# Table of Fermi velocity and density of states near the Fermi level: crystals of three elements

The Fermi velocity and density of states near the Fermi level of 13 crystals of three elements were computed with VASP 6.6.1, using PBEsol, and are shown in the following table. Structural relaxation was done beforehand, with PBE. Unlike the other columns, the mean atomic mass is taken from the formula, not from the calculations.

| crystal | mean Fermi velocity (×10⁵ m/s) | mean atomic mass (u) | DOS within 0.2 eV of the Fermi level (states/eV per atom) |
|---|---|---|---|
| Hg2BiBr (R-3m) | 5.747 | 172.5 | 0.48 |
| TiRe2Mo (Heusler) | 4.124 | 129.1 | 0.40 |
| Zn2AuPd (Heusler) | 11.180 | 108.5 | 0.32 |
| HfMoC (P3m1) | 2.131 | 95.5 | 0.68 |
| Co2CuRu (Cm) | 2.345 | 70.6 | 1.25 |
| FeCuSe2 (P3m1) | 1.924 | 69.3 | 1.05 |
| Al2CuRu (P4/mmm) | 6.494 | 54.6 | 0.31 |
| TiNbSi2 (Immm) | 5.356 | 49.2 | 0.49 |
| SiGe2C (P3m1) | 4.151 | 46.3 | 0.15 |
| FePdB2 (Amm2) | 3.536 | 46.0 | 0.41 |
| Al2NiCu (P4/mmm) | 8.835 | 44.1 | 0.24 |
| TiMoN2 (P3m1) | 2.505 | 43.0 | 0.43 |
| TiCrN2 (P3m1) | 3.259 | 32.0 | 0.69 |

In most cases, the crystals with a higher density of states near the Fermi level are those with a lower Fermi velocity. The tendency does not hold for Hg2BiBr and TiRe2Mo. With 0.48 states/eV per atom against 0.40 states/eV per atom, Hg2BiBr has the higher density of states near the Fermi level, but with 5.747 ×10⁵ m/s against 4.124 ×10⁵ m/s, its Fermi velocity is higher. We also find the tendency broken for Zn2AuPd relative to SiGe2C. Even though the density of states near the Fermi level of Zn2AuPd is higher (0.32 states/eV per atom, against 0.15 states/eV per atom for SiGe2C), the computed Fermi velocity of Zn2AuPd, 11.180 ×10⁵ m/s, is higher than the 4.151 ×10⁵ m/s obtained for SiGe2C. The highest Fermi velocity in the table belongs to Zn2AuPd, at 11.180 ×10⁵ m/s. The lowest belongs to FeCuSe2, at 1.924 ×10⁵ m/s.